### Results for crystals of space group Pnnm: band gap, volume per atom, density of states near the Fermi level and lattice parameter c

Calculations with LDA in SIESTA give the band gap, volume per atom, density of states near the Fermi level and lattice parameter c for each of the 7 crystals of space group Pnnm in the table.

\begin{tabular}{lrrrr}
\hline
crystal & band gap (eV) & volume per atom (Å³) & DOS within 0.2 eV of the Fermi level (states/eV per atom) & c (Å) \\
\hline
NiAs2 & 0.000 & 15.85 & 0.399 & 3.5048 \\
CoAs2 & 0.000 & 14.96 & 0.328 & 3.0615 \\
CuSe2 & 0.000 & 18.57 & 0.490 & 3.6791 \\
NiSb2 & 0.000 & 20.38 & 0.409 & 3.8021 \\
CrSb2 & 0.000 & 21.13 & 0.588 & 3.1451 \\
CrGeTe2 & 0.000 & 24.13 & 0.270 & 4.0236 \\
Co2C & 0.000 & 8.63 & 0.881 & 2.8369 \\
\hline
\end{tabular}

The lattice parameter c mostly follows the volume per atom: crystals with a larger volume per atom generally show a larger lattice parameter c. Not every pair follows the tendency. CrSb2 has the larger volume per atom (21.13 Å³, compared with 18.57 Å³ for CuSe2), yet its lattice parameter c is smaller (3.1451 Å, compared with 3.6791 Å). LDA usually gives volumes slightly smaller than measured, and so densities slightly too high.